I calculated the density and longitudinal speed of sound of 8 crystals that contain cobalt with PET-OMat-S, using UPET 0.3.1, and the values are collected in the table below. The mean atomic mass is not something I calculated. It follows directly from the formula.

| crystal | structure | density (g/cm³) | longitudinal speed of sound (km/s) | mean atomic mass (u) |
|---|---|---|---|---|
| CoNiB2 | P4/mmm | 7.423 | 6.9 | 34.8 |
| Mg2Co3Ni3C2 | P4mm | 6.503 | 6.7 | 42.6 |
| Al8CoNi3 | Pm-3m | 4.108 | 6.2 | 37.6 |
| MnFeCoNi | Pmm2 | 8.853 | 5.4 | 57.1 |
| Al3CoNiIr | P3m1 | 8.567 | 5.4 | 65.1 |
| CdCo3O4 | P3m1 | 5.462 | 5.1 | 44.2 |
| AlInCoNi | I4/mmm | 7.840 | 4.9 | 64.9 |
| Co2AgPd | P2/m | 9.921 | 4.8 | 83.0 |

CoNiB2 comes out on top in longitudinal speed of sound at 6.9 km/s, while Co2AgPd sits at the bottom with 4.8 km/s. Where the longitudinal speed of sound is higher, the mean atomic mass is mostly lower. One case that goes against this is Al3CoNiIr and CdCo3O4: Al3CoNiIr has the higher longitudinal speed of sound of the two (5.4 km/s against 5.1 km/s), yet its mean atomic mass of 65.1 u is higher than the 44.2 u of CdCo3O4.